Density and mean nearest-neighbour distance for a set of crystals that contain titanium

For this exercise I calculated the density and mean nearest-neighbour distance of 10 crystals that contain titanium with PET-MAD-S 1.6, running UPET 0.3.1, and collected the results in the table below. Only the mean atomic mass is not a calculated result here. The formula determines it.

| crystal | density (g/cm³) | mean atomic mass (u) | mean nearest-neighbour distance (Å) |
|---|---|---|---|
| TiO2 (P6_3/mmc) | 1.829 | 27 | 1.81 |
| Ti7C3N4 (I4mm) | 5.148 | 31 | 2.12 |
| Ba2TiSnO6 (P4mm) | 6.576 | 54 | 2.14 |
| Hf3TiVN5 (Imm2) | 10.908 | 70 | 2.18 |
| Ti4AlN3 (P6_3/mmc) | 4.787 | 33 | 2.18 |
| TiTaNbN3 (Pmm2) | 9.630 | 61 | 2.19 |
| HfTiPC (P3m1) | 8.055 | 67 | 2.31 |
| TiGaNi (P-62m) | 7.158 | 59 | 2.49 |
| Ti4Si3Ge (Cmmm) | 4.873 | 44 | 2.61 |
| TiGa3 (I4/mmm) | 6.909 | 64 | 2.67 |

- I see a tendency for mean atomic mass and density to go up together, with some exceptions.
- Compare Ti4AlN3 with Ti7C3N4: with mean atomic mass values of 33 u and 31 u, the mean atomic mass of Ti4AlN3 is higher. Its density, however, is lower, at 4.787 g/cm³ against 5.148 g/cm³.
- The volume per atom is 11.3 Å³ for Ti4AlN3 and 9.8 Å³ for Ti7C3N4. This is why Ti4AlN3 is less dense than Ti7C3N4 despite its heavier atoms: density is mean atomic mass divided by volume per atom.
- The density ranges from 1.829 g/cm³ for TiO2 up to 10.908 g/cm³ for Hf3TiVN5.